Data set: transverse speed of sound, longitudinal speed of sound, Young's modulus and minimum direct gap of crystals that contain oxygen

Each row holds one of 12 crystals that contain oxygen, with its transverse speed of sound, longitudinal speed of sound, Young's modulus and minimum direct gap as calculated by PBEsol in the unnamed code.

\begin{tabular}{lrrrrr}
\hline
crystal & structure & transverse speed of sound (km/s) & longitudinal speed of sound (km/s) & Young's modulus (GPa) & minimum direct gap (eV) \\
\hline
MgTa2O6 & C2/m & 2.59 & 5.02 & 127.36 & 4.488 \\
CaWO4 & I4\_1/a & 2.28 & 4.47 & 85.75 & 4.094 \\
ScNbO4 & P2/c & 3.67 & 7.35 & 174.21 & 3.587 \\
Ba3In2O5F2 & I4/mmm & 2.41 & 4.78 & 98.36 & 2.721 \\
ScTa3O9 & Pnma & 3.19 & 5.56 & 215.95 & 2.720 \\
AlInO3 & R-3c & 3.41 & 6.81 & 196.58 & 2.133 \\
SnO2 & I4\_1/amd & 2.87 & 6.01 & 135.53 & 1.909 \\
Ti3Pb2O8 & C2/m & 2.50 & 4.79 & 106.47 & 1.723 \\
RbKNb2O6 & P4/mmm & 4.80 & 8.17 & 299.28 & 1.534 \\
ZnAu2O4 & I4\_1/amd & 1.73 & 3.61 & 71.15 & 1.404 \\
SrTaNO2 & C2/m & 3.73 & 6.44 & 277.51 & 1.156 \\
Lu2Pb2O7 & C2/m & 1.72 & 4.01 & 65.88 & 1.116 \\
\hline
\end{tabular}

At 4.80 km/s, the transverse speed of sound of RbKNb2O6 is the highest in the table. Lu2Pb2O7 sits at the other end with 1.72 km/s. As a rule, though not without exceptions, the Young's modulus is higher where the transverse speed of sound is higher. The tendency does not hold for ScNbO4 and ScTa3O9. Although ScNbO4 has a higher transverse speed of sound (3.67 km/s, against 3.19 km/s for ScTa3O9), its Young's modulus of 174.21 GPa is lower than the 215.95 GPa of ScTa3O9. With transverse speeds of sound of 3.67 km/s and 3.73 km/s, ScNbO4 and SrTaNO2 are almost alike in this respect. Their Young's moduli, 174.21 GPa and 277.51 GPa, are not.